**Data memo: effective electron mass and band gap of crystals that contain zirconium**

Scope: 19 crystals that contain zirconium. Quantities: effective electron mass and band gap. Method: r2SCAN, run in the unnamed code. Before these calculations, all structures had been relaxed with PBE. The column for mean atomic mass follows directly from each formula and involves no calculation of the crystal.

| crystal | mean atomic mass (u) | electron mass (mₑ) | band gap (eV) |
|---|---|---|---|
| Zr3HfO8 (P1) | 48.35 | 1.692 | 4.19 |
| ZrHfO4 (Pc) | 55.62 | 1.682 | 4.30 |
| ZrHf3O8 (P1) | 62.89 | 1.598 | 4.38 |
| ZrTiN2O (Cc) | 36.62 | 1.345 | 1.97 |
| ZrHfTi2O8 (C222) | 41.12 | 0.858 | 2.57 |
| Zr2HfSiO8 (Amm2) | 43.08 | 0.831 | 4.09 |
| Zr2HfSiO8 (Cmmm) | 43.08 | 0.828 | 3.02 |
| ZrTi3O8 (C222) | 30.23 | 0.735 | 2.62 |
| Zr3HfO8 (C222) | 48.35 | 0.667 | 4.54 |
| Sr2ZrHfO6 (P4/mmm) | 54.09 | 0.535 | 3.99 |
| ZrWO5 (I4mm) | 50.72 | 0.476 | 1.80 |
| ZrSi5N8 (I-4) | 24.55 | 0.429 | 3.79 |
| Zr2HfGeS8 (Pmm2) | 57.50 | 0.408 | 0.42 |
| Sr2ZrSnO6 (P4/mmm) | 48.12 | 0.327 | 3.06 |
| Ba2ZrSnO6 (P4/mmm) | 58.06 | 0.318 | 2.67 |
| Zr3Hf3N8 (Imm2) | 65.80 | 0.297 | 1.12 |
| Zr3Sn3N8 (Imm2) | 52.99 | 0.229 | 1.29 |
| Sr2ZrPbO6 (P4/mmm) | 56.97 | 0.229 | 0.94 |
| Ba4ZrHfPb2O12 (P4/mmm) | 71.27 | 0.200 | 0.63 |

The effective electron mass ranges from 0.200 mₑ for Ba4ZrHfPb2O12 to 1.692 mₑ for Zr3HfO8 (P1). The effective electron mass and the band gap tend to rise together. Where the effective electron mass is larger, the band gap is mostly larger. One exception is ZrTiN2O against Sr2ZrHfO6: ZrTiN2O has the larger effective electron mass (1.345 mₑ against 0.535 mₑ), yet its band gap is smaller (1.97 eV against 3.99 eV). For the 3 crystals that contain tin, the mean effective electron mass is 0.291 mₑ, compared with 0.801 mₑ for the others.